### Longitudinal speed of sound, Young's modulus and volume per atom in crystals of space group Pm-3m

The table lists longitudinal speed of sound, Young's modulus and volume per atom for 7 crystals of space group Pm-3m. All values were calculated with PET-OMAD-S in UPET.

```
crystal   longitudinal speed of sound (km/s)  Young's modulus (GPa)  volume per atom (Å³)
Li8TeS3                                  5.5                     62                16.756
Sr3MgSe4                                 4.3                     70                27.858
Cd3PbSe4                                 3.7                     73                23.835
La4P3N                                   4.8                     79                25.034
Si                                       7.2                    104                15.815
Hf3TaC4                                  6.0                    420                11.848
Sc3TiN4                                 10.1                    441                10.571
```

Mostly, the volume per atom is smaller in crystals whose longitudinal speed of sound is higher. The tendency does not always hold. For Sr3MgSe4, the longitudinal speed of sound is higher than for Cd3PbSe4 (4.3 km/s against 3.7 km/s), and still its volume per atom is larger (27.858 Å³ against 23.835 Å³). Sc3TiN4 has the highest longitudinal speed of sound in the table, 10.1 km/s. Cd3PbSe4 has the lowest, 3.7 km/s.